Computed data for crystals that contain platinum: elastic constant C44, bulk modulus and elastic constant C13

All values in the table were calculated with MACE-MPA-0 in MACE 0.3.16 and give the elastic constant C44, bulk modulus and elastic constant C13 of 9 crystals that contain platinum.

| crystal | C44 (GPa) | bulk modulus (GPa) | C13 (GPa) |
|---|---|---|---|
| CoCuPtMo9 (P4mm) | 79.56 | 238 | 228.31 |
| ZnAlPt6 (P4/mmm) | 102.46 | 215 | 185.62 |
| Al5NiPt2Ru2 (P4mm) | 92.29 | 192 | 171.68 |
| Cu2PtRh (I-4m2) | 88.81 | 177 | 153.37 |
| Mn5Co3NiPt (P4mm) | 130.26 | 174 | 152.76 |
| LuNiPtSi2 (I4mm) | 59.53 | 149 | 134.49 |
| Ta2Al3Pt (R-3m) | 96.50 | 209 | 130.51 |
| MnPtSn (P4_2/mmc) | 32.28 | 113 | 96.09 |
| Th2Au3Pt (P-6m2) | 12.13 | 111 | 80.47 |

Of all entries, CoCuPtMo9 has the highest elastic constant C13 and Th2Au3Pt the lowest elastic constant C13, with 228.31 GPa and 80.47 GPa. Crystals with a higher elastic constant C13 tend to have a higher bulk modulus. Against this tendency, Cu2PtRh has a higher elastic constant C13 than Ta2Al3Pt (153.37 GPa and 130.51 GPa) and still a lower bulk modulus (177 GPa and 209 GPa).